Computed bulk modulus, mean nearest-neighbour distance and maximum zone-centre phonon frequency without LO shift for crystals that contain silicon

Below are 12 crystals that contain silicon. For each one the table gives the bulk modulus, mean nearest-neighbour distance and maximum zone-centre phonon frequency without LO shift, as calculated with PBEsol in the unnamed plane-wave code.

<table>
<tr><th>crystal</th><th>bulk modulus (GPa)</th><th>mean nearest-neighbour distance (Å)</th><th>max. phonon at Γ, no LO shift (cm⁻¹)</th></tr>
<tr><td>CdCu2SiTe4 (Aem2)</td><td>52.55</td><td>2.555</td><td>334.29</td></tr>
<tr><td>SiPbC2 (P3m1)</td><td>144.68</td><td>2.001</td><td>796.41</td></tr>
<tr><td>Zr2TiPdSi4 (Pm)</td><td>148.84</td><td>2.525</td><td>418.09</td></tr>
<tr><td>NbV2WSi4 (Pmm2)</td><td>190.87</td><td>2.517</td><td>443.01</td></tr>
<tr><td>MoSiGe (Fdd2)</td><td>194.20</td><td>2.579</td><td>361.18</td></tr>
<tr><td>VMoSi4 (C2/m)</td><td>201.76</td><td>2.556</td><td>423.43</td></tr>
<tr><td>Nb2PtSi2 (Immm)</td><td>221.01</td><td>2.472</td><td>515.69</td></tr>
<tr><td>TiSiGeSnO8 (Imm2)</td><td>232.23</td><td>1.856</td><td>811.94</td></tr>
<tr><td>Ta3MoSi2 (Fmm2)</td><td>232.69</td><td>2.569</td><td>443.60</td></tr>
<tr><td>WMoSi2C4 (P3m1)</td><td>235.64</td><td>1.917</td><td>816.69</td></tr>
<tr><td>Si3N4 (P6_3/m)</td><td>242.23</td><td>1.736</td><td>1040.23</td></tr>
<tr><td>Ru3WSi2 (P4/mmm)</td><td>300.65</td><td>2.515</td><td>417.68</td></tr>
</table>

Crystals with a larger mean nearest-neighbour distance tend to have a lower maximum zone-centre phonon frequency without LO shift, though there are exceptions. Counterexample: Ta3MoSi2, mean nearest-neighbour distance 2.569 Å, maximum zone-centre phonon frequency without LO shift 443.60 cm⁻¹, against Ru3WSi2, mean nearest-neighbour distance 2.515 Å, maximum zone-centre phonon frequency without LO shift 417.68 cm⁻¹. The mean nearest-neighbour distance is larger for Ta3MoSi2, the maximum zone-centre phonon frequency without LO shift higher.